For 18 crystals that contain selenium, the minimum direct gaps were calculated with LDA using Quantum ESPRESSO. The values are given below. Prior to these calculations, the geometries were relaxed using another method, r2SCAN+rVV10. The column with the mean atomic mass is derived from the formula, not from the calculated results.

| crystal | structure | minimum direct gap (eV) | mean atomic mass (u) |
|---|---|---|---|
| MoSe2 | R3m | 1.469 | 84.63 |
| MoSe2 | P-6m2 | 1.410 | 84.63 |
| MoSe2 | P6_3/mmc | 1.392 | 84.63 |
| MoTeSe | P6_3mc | 1.209 | 100.84 |
| W3Te5Se | Cm | 1.010 | 140.94 |
| ZnPbSe2 | Cm | 0.977 | 107.63 |
| HgPbSe2 | Cm | 0.897 | 141.43 |
| Ge4Se3S | Pm | 0.865 | 69.94 |
| SnSe | Pnma | 0.846 | 98.84 |
| Ge3PbSe4 | Pm | 0.824 | 92.62 |
| GeSe | Pnma | 0.763 | 75.80 |
| Ge4TeSe3 | Pm | 0.742 | 81.88 |
| Sc2Ge2Se5 | P-3m1 | 0.703 | 70.00 |
| Ge2TeSe | Pmc2_1 | 0.688 | 87.96 |
| ZnSnSe2 | P-6m2 | 0.492 | 85.51 |
| Pb2TeSe | P2_1/m | 0.453 | 155.24 |
| GeSb2Se4 | R3m | 0.326 | 90.29 |
| ZnPbSe2 | P-6m2 | 0.294 | 107.63 |

The smallest minimum direct gap is obtained for ZnPbSe2 (P-6m2) (0.294 eV) and the largest minimum direct gap for MoSe2 (R3m) (1.469 eV). The values of minimum direct gap show no clear dependence on mean atomic mass here. When only the 4 crystals that contain molybdenum are considered, the mean minimum direct gap is 1.370 eV. The rest average 0.706 eV. Although the mean atomic mass is nearly equal for MoSe2 (P-6m2) (84.63 u) and ZnSnSe2 (85.51 u), their minimum direct gap differs clearly: 1.410 eV against 0.492 eV.